# Calculated transverse speed of sound and band gap for crystals of two elements

This entry holds the transverse speed of sound and band gap of 8 crystals of two elements, as calculated with RPBE in VASP 6.6.1.

```
crystal,structure,transverse speed of sound (km/s),band gap (eV)
NbP,I4_1md,4.075,0.000
SnTe,rock salt,2.071,0.175
TiO2,rutile,5.116,1.836
PbTe,rock salt,1.715,0.963
YS,rock salt,2.971,0.000
NbAs,I4_1md,3.310,0.000
CrN,rock salt,4.419,0.000
RuSi,CsCl type,3.522,0.000
```

Band gap and transverse speed of sound do not appear to be connected in any clear way here. The highest transverse speed of sound in the table belongs to TiO2 (5.116 km/s), the lowest to PbTe (1.715 km/s).

Measured band gaps are usually larger than those calculated with RPBE.